Results for films that contain oxygen: ionisation energy, minimum direct gap and electron affinity

What follows is a table of 12 films that contain oxygen together with their ionisation energy, minimum direct gap and electron affinity, each value calculated with PBE+D3(BJ) in GPAW. A prior relaxation with PBE provided the crystal structures on which these calculations are based.

| crystal | crystal structure | film | ionisation energy (eV) | minimum direct gap (eV) | electron affinity (eV) |
|---|---|---|---|---|---|
| SnO2(101) | rutile | 10.8 Å | 7.048 | 0.494 | 6.562 |
| SiO2(110) | C222_1 | 13.2 Å | 6.501 | 1.622 | 4.879 |
| GeSnO4(010) | P2_12_12 | 10.2 Å | 7.249 | 1.276 | 6.050 |
| Si2SO3(0001) | – | 7 Å, S at the surface | 6.820 | 2.935 | 3.884 |
| BAsO4(100) | I-4 | 4.6 Å | 6.401 | 2.841 | 3.630 |
| Ga2O3(0001) | R-3c | 4.5 Å | 6.187 | 2.284 | 3.920 |
| AlGaO3(100) | C2/m | 17.7 Å | 6.842 | 3.025 | 3.817 |
| InCuO2(11-20) | P3m1 | 3.5 Å | 4.878 | 1.067 | 4.027 |
| SiGeN2O(010) | Cc | 5.7 Å | 6.155 | 2.148 | 4.079 |
| SnSiO4(010) | Cmmm | 13.0 Å | 7.153 | 1.335 | 5.865 |
| Ge2N2O(010) | Cmc2_1 | 8.8 Å | 6.431 | 1.722 | 4.709 |
| GeO2(001) | – | 11 Å, O at the surface | 8.119 | 2.092 | 6.031 |

Of the crystals in the table, SnO2(101) has the largest electron affinity, at 6.562 eV, and BAsO4(100) the smallest electron affinity, at 3.630 eV. Across the table, crystals with a larger minimum direct gap mostly have a smaller electron affinity, although the link is not strict. A counterexample appears with GeO2(001) and InCuO2(11-20): with 2.092 eV against 1.067 eV, GeO2(001) has the larger minimum direct gap, and still its electron affinity is larger, at 6.031 eV compared with 4.027 eV. Averaged over the 3 crystals that contain tin, the electron affinity is 6.159 eV. For the rest of the table the mean is 4.331 eV.